## Computed density of states near the Fermi level, change in volume per atom and distance to the site's neighbours for point defects in crystals that contain carbon

The following table gives calculated values of density of states near the Fermi level, change in volume per atom and distance to the site's neighbours for 12 point defects in crystals that contain carbon. The calculations were carried out in the unnamed plane-wave code at the PBEsol level.

| crystal | crystal structure | defect | DOS within 0.4 eV of the Fermi level (states/eV per atom) | change in volume (%) | mean distance to neighbours (Å) |
|---|---|---|---|---|---|
| Ti6AlInC2 | P4/mmm | Zn-doped, cell of 40 atoms | 0.65 | -0.183 | 2.9022 |
| Ti2GaC | P6_3/mmc | 25% Si | 0.55 | 4.717 | 2.6737 |
| Sc2C | CdI2 type | 25% Ge | 0.94 | 9.798 | 2.5538 |
| HfC | rock salt | 12.5% F | 0.23 | 0.826 | 2.4027 |
| NbC | rock salt | 12.5% N | 0.33 | -0.421 | 2.2698 |
| Si3C | Pm | As-doped, cell of 24 atoms | 0.17 | 3.186 | 2.2201 |
| Ti2SnC | P6_3/mmc | 25% B, +1.6% biaxial strain in the (0001) plane | 0.45 | 0.628 | 2.1808 |
| HfTi3CN3 | R3m | V-doped, +4.5% biaxial strain in the (0001) plane, cell of 32 atoms | 0.38 | -0.275 | 2.1765 |
| TaC | rock salt | 3.7% Al | 0.29 | -0.432 | 2.1675 |
| Ge7SnC4 | Cm | Al-doped, cell of 36 atoms | 0.12 | -0.221 | 2.0690 |
| Si3Ge3Sn2C2 | R3m | Ga-doped, cell of 30 atoms | 0.17 | -2.140 | 1.9809 |
| MoSi7C8 | R3m | 12.5% N | 0.22 | -0.934 | 1.8890 |

- Of all the crystals listed, Sc2C with 25% Ge shows the highest density of states near the Fermi level (0.94 states/eV per atom) and Al-doped Ge7SnC4 the lowest (0.12 states/eV per atom).
- Crystals with a higher density of states near the Fermi level tend to have a larger distance to the site's neighbours as well, although the trend is not strict.
- An exception to the trend appears when Ti2SnC with 25% B is compared with HfC with 12.5% F. The density of states near the Fermi level of Ti2SnC with 25% B, 0.45 states/eV per atom, is higher than that of HfC with 12.5% F, 0.23 states/eV per atom, and still its distance to the site's neighbours is smaller, 2.1808 Å against 2.4027 Å.
- The same kind of deviation also occurs for TaC with 3.7% Al relative to As-doped Si3C, where a higher density of states near the Fermi level (0.29 states/eV per atom versus 0.17 states/eV per atom) is accompanied by a distance to the site's neighbours that is smaller (2.1675 Å versus 2.2201 Å).
- Averaged over the 3 crystals that contain silicon, the density of states near the Fermi level comes to 0.19 states/eV per atom, compared with 0.44 states/eV per atom for the others.